# Surface energy and work function across a set of films with (110) faces

Below, 12 films with (110) faces are compared by their surface energy and work function, each calculated with PBE as implemented in GPAW.

```
crystal	crystal structure	film	surface energy (J/m²)	work function (eV)
InTe(110)	rock salt	15.6 Å	0.3	4.298
NaYInAg(110)	P4mm	10.3 Å	0.6	3.190
MnGaCo2(110)	Heusler	6.1 Å	2.1	4.621
MnNi(110)	P4/mmm	6.1 Å	1.8	4.540
CoNiSi2(110)	Pmc2_1	11.0 Å	1.7	4.506
Al2CoNi(110)	P4/mmm	8.2 Å	1.8	4.803
HfNbCN(110)	P4/mmm	9.0 Å	1.5	3.014
CsRb(110)	CsCl type	16.3 Å	0.1	2.130
Li2MgCd(110)	Heusler	11.8 Å	0.6	3.664
YRuBi(110)	half-Heusler	9.4 Å	0.8	3.548
Ir(110)	fcc	5.5 Å	3.0	5.038
InN(110)	rock salt	6.7 Å	1.4	4.569
```

Among these crystals, Ir(110) has the largest work function at 5.038 eV, while CsRb(110) has the smallest at 2.130 eV. The work function and the surface energy tend to rise together, with a larger work function generally accompanied by a higher surface energy. InTe(110) does not fit this tendency: its work function is larger than that of HfNbCN(110) (4.298 eV against 3.014 eV), yet its surface energy is lower (0.3 J/m² against 1.5 J/m²). A similar case is InN(110) compared with CoNiSi2(110). Although the work function of InN(110) is larger (4.569 eV versus 4.506 eV), its surface energy is lower, at 1.4 J/m² compared with 1.7 J/m². On average, the work function comes to 4.643 eV for the 3 crystals that contain cobalt and to 3.777 eV for the others.